For 17 crystals that contain indium we calculated the effective hole mass and effective electron mass with PBE in FLEUR, and the results are gathered in the table below. Note on the columns: the mean atomic mass follows from the formula alone and does not depend on the calculations.

```
crystal        structure  mean atomic mass (u)  hole mass (mₑ)  electron mass (mₑ)
InBN2              P-4m2                 38.41           0.277                0.14
InP          zinc blende                 72.90           0.095                0.04
Li4InAg3S4         P-43m                 49.54           1.242                0.73
GaInN2                Cm                 53.14           0.143                0.05
Y4Sc2GaInN8           Pm                 46.38           0.587                0.34
AlIn2P3            I-4m2                 58.26           0.201                0.10
YSc2InN4            P4mm                 43.71           0.391                0.27
Sc2InN3            P-3m1                 41.13           0.414                0.53
GaInP2             P-4m2                 61.62           0.142                0.07
Sr2InAgO4         P4/mmm                 57.74           0.649                0.30
Sc3In2N5            R-3m                 43.45           0.419                0.62
AlInO3              R-3c                 37.96           1.875                0.27
CsInTeSe            Fmmm                113.58           0.573                0.42
AlInO3               R3c                 37.96           2.609                0.27
Al2GaInSb4         I-42m                 90.69           0.070                0.03
BaIn2SbP          P6_3mc                103.94           0.260                0.32
HfInN2F            P-6m2                 68.06           0.134                0.09
```

The largest effective hole mass in the table belongs to AlInO3 (R3c) (2.609 mₑ), and the smallest to Al2GaInSb4 (0.070 mₑ). The effective electron mass and the effective hole mass broadly move together here, with a larger effective electron mass typically paired with a larger effective hole mass. One exception to this is Sc2InN3, which has a larger effective electron mass than AlInO3 (R-3c) (0.53 mₑ against 0.27 mₑ), yet its effective hole mass of 0.414 mₑ is smaller than the 1.875 mₑ of AlInO3 (R-3c).